**Summary of surface energy and mean nearest-neighbour distance in films with (110) faces**

This table covers 15 films with (110) faces. Their surface energy and mean nearest-neighbour distance were calculated in UPET at the PET-OMat-S level.

| crystal | crystal structure | film | surface energy (J/m²) | mean nearest-neighbour distance (Å) |
|---|---|---|---|---|
| ZnTe(110) | zinc blende | 8.7 Å | 0.23 | 2.627 |
| ZrTiN2(110) | P4/mmm | 8.8 Å | 1.04 | 2.136 |
| Co(110) | fcc | 7.4 Å | 2.50 | 2.391 |
| Fe2PdPt(110) | Pmmm | 4.4 Å | 1.63 | 2.587 |
| TaW3(110) | Fm-3m | 9.0 Å | 3.06 | 2.698 |
| TiVMnCo(110) | P4mm | 6.2 Å | 2.35 | 2.425 |
| RbKCl2(110) | P4/mmm | 9.8 Å | 0.10 | 3.218 |
| Al3CoNiPt(110) | P4mm | 4.1 Å | 1.66 | 2.481 |
| NiSi2(110) | fluorite | 3.8 Å | 1.18 | 2.311 |
| MnGa(110) | P4/mmm | 3.8 Å | 1.29 | 2.644 |
| Ti2RuRe(110) | Heusler | 6.6 Å | 2.71 | 2.635 |
| FeCo3B2(110) | Fmm2 | 3.6 Å | 2.53 | 1.966 |
| ZrN(110) | rock salt | 6.5 Å | 2.31 | 2.159 |
| TiTaSi4(110) | F222 | 6.2 Å | 2.32 | 2.456 |
| MoC(110) | zinc blende | 6.6 Å | 1.53 | 1.959 |

Within this set, surface energy and mean nearest-neighbour distance appear unrelated. In this set, the mean nearest-neighbour distance is largest for RbKCl2(110) (3.218 Å) and smallest for MoC(110) (1.959 Å).